All values of maximum zone-centre phonon frequency without LO shift, minimum optical phonon frequency and volume per atom in the table refer to 14 crystals that contain calcium and were computed with MACE at the MACE-MPA-0 level.

```
crystal         structure  max. phonon at Γ, no LO shift (cm⁻¹)  min. optical phonon at Γ (cm⁻¹)  volume per atom (Å³)
Ca2Sn        antifluorite                                   155                           132.76                35.562
CaHgSnSe3             P-6                                   242                            16.28                34.595
CaAl6               Pm-3m                                   438                          -100.56                33.366
CaMg4Sc             P-6m2                                   295                            81.14                25.861
Ca3ZrAs2C           P-6m2                                   387                            55.84                25.538
CaGeSnPb5O2          Amm2                                   391                          -138.23                25.404
CaAl8CdCo2           Cmmm                                   450                            41.04                18.154
CaSeO4             P6_222                                   849                            40.62                17.198
BaCaCu2O4            Amm2                                   616                          -136.68                15.186
Ca2HfSnO6            Amm2                                   771                          -151.71                13.918
CaHf2PbO6           I-42m                                   776                          -121.29                13.653
CaHf2ZnO6          P4/mmm                                   800                          -170.72                13.627
CaTaFePbO6          F-43m                                   736                          -185.34                12.893
NaCa2V3O10         P4/mmm                                   999                          -215.02                12.569
```

Of all entries, Ca2Sn shows the largest volume per atom, 35.562 Å³, and NaCa2V3O10 the smallest, 12.569 Å³. Across the table, the volume per atom generally runs opposite to the maximum zone-centre phonon frequency without LO shift: where the maximum zone-centre phonon frequency without LO shift is higher, the volume per atom is usually smaller.

For CaSeO4 and CaTaFePbO6 the tendency does not hold. With 849 cm⁻¹, the maximum zone-centre phonon frequency without LO shift of CaSeO4 is higher than the 736 cm⁻¹ of CaTaFePbO6, yet its volume per atom, 17.198 Å³, is larger than 12.893 Å³. For the 8 crystals that contain oxygen, the mean volume per atom amounts to 15.556 Å³, whereas the other crystals have a mean of 28.846 Å³. Imaginary phonon frequencies are reported in the table as negative numbers. Where they occur, the structure is not dynamically stable in the form considered.